Computed formation energy, band gap and effective hole mass of crystals of space group C2/m

This table holds calculated formation energy, band gap and effective hole mass for 7 crystals of space group C2/m. The calculations used PBEsol and were run in VASP 6.6.1. The mean atomic mass column is derived from the formulas, not from the calculations.

```
crystal      formation energy (eV/atom)  band gap (eV)  hole mass (mₑ)  mean atomic mass (u)
LaY5Nb2O14                        −3.47          2.945           1.972                    45
Sc9Al2InN12                       −1.73          0.396           0.573                    31
Ca3Zr2HfN6                        −1.72          0.371           0.390                    47
HgSiO3                            −1.68          0.520           1.357                    55
Mg2ZnHg3O6                        −1.35          1.449           1.710                    68
TaGaN2O                           −1.14          1.169           0.721                    59
TlCu7O4                           −0.43          0.522           0.384                    59
```

In this set, LaY5Nb2O14 has the largest band gap and Ca3Zr2HfN6 the smallest band gap, with values of 2.945 eV and 0.371 eV. Crystals with a larger band gap mostly have a larger effective hole mass as well.

An exception to this is TlCu7O4. Its band gap (0.522 eV) is larger than that of Sc9Al2InN12 (0.396 eV), yet its effective hole mass (0.384 mₑ) is smaller than the 0.573 mₑ of Sc9Al2InN12. The band gap hardly differs between HgSiO3 (0.520 eV) and TlCu7O4 (0.522 eV), while the effective hole mass does: 1.357 mₑ against 0.384 mₑ.